We calculated the volume per atom and minimum direct gap of 16 crystals that contain aluminium at the mBEEF level with VASP 6.6.1. The values are listed in the table below. The mean atomic mass listed in the table is not a calculated quantity but follows directly from the chemical formula.

| crystal | structure | volume per atom (Å³) | mean atomic mass (u) | minimum direct gap (eV) |
|---|---|---|---|---|
| Al2CS | P-4m2 | 15.07 | 24.51 | 1.8 |
| LaYAl2O6 | P4/mmm | 10.41 | 37.78 | 4.2 |
| HfAlIrRu | F-43m | 14.84 | 124.69 | 0.3 |
| AlCuS2 | P6_3/mmc | 18.67 | 38.66 | 2.3 |
| MgHfAl2O6 | R3 | 9.64 | 35.28 | 6.1 |
| LiAlS2 | P6_3/mmc | 19.22 | 24.51 | 3.1 |
| GaAlP2 | R3m | 20.42 | 39.66 | 2.4 |
| AlAgS2 | P6_3/mmc | 19.75 | 49.74 | 2.5 |
| ScAlIn2N4 | P2/m | 11.28 | 44.70 | 1.8 |
| Al4CN2O | I-42m | 10.70 | 20.49 | 3.2 |
| Al2In4As5P | P3m1 | 26.09 | 76.57 | 0.8 |
| AlN | rock salt | 8.12 | 20.49 | 6.7 |
| ScAlIn2N4 | R3m | 11.22 | 44.70 | 2.1 |
| Al4SeCN2 | I-42m | 13.02 | 28.37 | 1.0 |
| GaAlAs2 | I-42d | 22.92 | 61.64 | 1.7 |
| Al2Ru | Fddd | 13.59 | 51.68 | 1.3 |

AlN shows the largest minimum direct gap of all entries, 6.7 eV. At the other end of the range lies HfAlIrRu, with 0.3 eV. In most cases, a crystal whose minimum direct gap is larger has a mean atomic mass that is lower.

AlAgS2 and Al4SeCN2 provide a counterexample. The minimum direct gap of AlAgS2 is larger (2.5 eV against 1.0 eV), but the mean atomic mass of AlAgS2 is higher (49.74 u against 28.37 u). Averaged over the 3 crystals that contain oxygen, the minimum direct gap is 4.5 eV. For the other crystals the average is 2.1 eV.